Table of degree of spin polarisation near the Fermi level and density of states near the Fermi level for crystals that contain platinum

The table holds 15 crystals that contain platinum with their degree of spin polarisation near the Fermi level and density of states near the Fermi level, all calculated with PBEsol using VASP 6.6.1.

| crystal | structure | degree of spin polarisation (%) | DOS within 0.2 eV of the Fermi level (states/eV per atom) |
|---|---|---|---|
| CoPt5Si2Ge | Amm2 | 13 | 0.5 |
| MnAl2Pt4Ir | R-3m | 8 | 0.6 |
| Mn2FeCu4Pt | Pmm2 | 26 | 0.6 |
| Fe2CoNi2Pt3 | Pmmm | 42 | 0.6 |
| Fe5Co2NiPt2 | P4/mmm | 55 | 0.8 |
| Fe3Pt5 | Pm | 28 | 0.9 |
| FeCoPt2 | Pmmm | 60 | 1.0 |
| MnFe2Pd5Pt2 | P4mm | 27 | 1.0 |
| Co2NiPt | Pmmm | 70 | 1.1 |
| Co4NiCu2Pt | P2/m | 69 | 1.2 |
| Co2Ni2PdPt | P3m1 | 71 | 1.2 |
| FeNi3Pt4 | P4mm | 42 | 1.2 |
| Co2Ni5Pt | Cmmm | 77 | 1.5 |
| Ni3Pt | Pmmm | 68 | 1.6 |
| CePt | Cmcm | 47 | 3.1 |

- Where the density of states near the Fermi level is higher, the degree of spin polarisation near the Fermi level is usually higher too. The rule is not strict.
- I note CePt as an exception. Against Co2NiPt, it has the higher density of states near the Fermi level (3.1 states/eV per atom against 1.1 states/eV per atom), while its degree of spin polarisation near the Fermi level is lower (47 % against 70 %).
- FeNi3Pt4 and FeCoPt2 likewise do not fit. I get a higher density of states near the Fermi level for FeNi3Pt4 (1.2 states/eV per atom) than for FeCoPt2 (1.0 states/eV per atom), and still the degree of spin polarisation near the Fermi level of FeNi3Pt4 (42 %) is lower than that of FeCoPt2 (60 %).
- I get the lowest density of states near the Fermi level for CoPt5Si2Ge (0.5 states/eV per atom) and the highest density of states near the Fermi level for CePt (3.1 states/eV per atom).